Maximum zone-centre phonon frequency without LO shift, elastic constant C12, minimum optical phonon frequency and elastic constant C44 of crystals that contain ruthenium

For 7 crystals that contain ruthenium, maximum zone-centre phonon frequency without LO shift, elastic constant C12, minimum optical phonon frequency and elastic constant C44 were calculated with PET-MAD-S 1.6, using UPET 0.3.1.

| crystal | structure | max. phonon at Γ, no LO shift (cm⁻¹) | C12 (GPa) | min. optical phonon at Γ (cm⁻¹) | C44 (GPa) |
|---|---|---|---|---|---|
| Hf4RuN5 | I4/mmm | 635 | 211 | -180.15 | 9.35 |
| TaRuCN | P4/mmm | 432 | 345 | -140.39 | 25.59 |
| TiTa2Nb2Ru5 | P4/mmm | 231 | 147 | 44.11 | 66.16 |
| NbAlRu2 | P4/mmm | 370 | 136 | 145.43 | 90.32 |
| NbRu11 | R32 | 229 | 176 | 109.46 | 113.38 |
| Ru2W | cubic Laves | 330 | 236 | -130.17 | 121.29 |
| NbPtRu2 | P4/mmm | 206 | 172 | 110.82 | 190.15 |

A lower elastic constant C12 is mostly found in crystals whose minimum optical phonon frequency is higher. Compare TaRuCN and Hf4RuN5: the minimum optical phonon frequency is higher for TaRuCN (-140.39 cm⁻¹, against -180.15 cm⁻¹), but the elastic constant C12 is higher (345 GPa, against 211 GPa). The highest elastic constant C12 belongs to TaRuCN (345 GPa), the lowest to NbAlRu2 (136 GPa). Where the table shows a negative frequency, the mode is imaginary. The structure in this form is then not stable.